# Crystals that contain aluminium, product of resistivity and mean free path, density of states near the Fermi level and Drude plasma energy

Here are calculated product of resistivity and mean free path, density of states near the Fermi level and Drude plasma energy for 6 crystals that contain aluminium. The calculations were done with PBEsol in FLEUR MaX-R8.1. I used structures that had already been relaxed with PBE.

\begin{tabular}{lrrrr}
\hline
crystal & structure & resistivity × mean free path (×10⁻¹⁶ Ω m²) & DOS within 0.2 eV of the Fermi level (states/eV per atom) & Drude plasma energy (eV) \\
\hline
AlRu & CsCl type & 5.63 & 0.82 & 7.69 \\
AlAg & WC type & 12.07 & 0.26 & 6.90 \\
AlCu & WC type & 12.60 & 0.25 & 6.30 \\
AlCo & CsCl type & 17.08 & 0.44 & 3.97 \\
AlRh & CsCl type & 17.09 & 0.30 & 4.86 \\
ScAl & CsCl type & 19.80 & 0.42 & 3.51 \\
\hline
\end{tabular}

On the whole, product of resistivity and mean free path falls as Drude plasma energy rises in this table, with some exceptions. One exception is AlRh: its Drude plasma energy is higher than that of AlCo (4.86 eV against 3.97 eV), yet its product of resistivity and mean free path is larger (17.09 ×10⁻¹⁶ Ω m² against 17.08 ×10⁻¹⁶ Ω m²). The highest Drude plasma energy in the table belongs to AlRu (7.69 eV), the lowest to ScAl (3.51 eV).